The table lists the density and minimum direct gap of 9 crystals of three elements, calculated with PW91 in Quantum ESPRESSO. The mean atomic mass follows directly from the formula and is not a calculated value.

| crystal | density (g/cm³) | minimum direct gap (eV) | mean atomic mass (u) |
|---|---|---|---|
| Al3AsP2 (P3m1) | 2.78 | 2.31 | 36.3 |
| Si6GeSn (P-42m) | 3.32 | 0.15 | 45.0 |
| Mg2SiO4 (spinel) | 3.46 | 4.84 | 20.1 |
| Mg2GeO4 (spinel) | 4.24 | 3.10 | 26.5 |
| InAlN2 (P3m1) | 5.34 | 0.88 | 42.5 |
| SnSiO4 (Cmmm) | 5.72 | 1.80 | 35.1 |
| NaTaO3 (cubic perovskite) | 6.70 | 3.11 | 50.4 |
| PbTiO3 (P4mm) | 7.19 | 2.92 | 60.6 |
| PbZrO3 (P4mm) | 7.70 | 2.68 | 69.3 |

Crystals with a higher mean atomic mass mostly have a higher density. Si6GeSn breaks this tendency: its mean atomic mass is higher than that of SnSiO4 (45.0 u against 35.1 u), yet its density is lower (3.32 g/cm³ against 5.72 g/cm³). Compare the volumes per atom: 22.524 Å³ for Si6GeSn, 10.204 Å³ for SnSiO4. The extra room taken by each atom explains why Si6GeSn is less dense despite its heavier atoms. For the 6 crystals that contain oxygen, the mean density is 5.83 g/cm³. For the rest it is 3.81 g/cm³.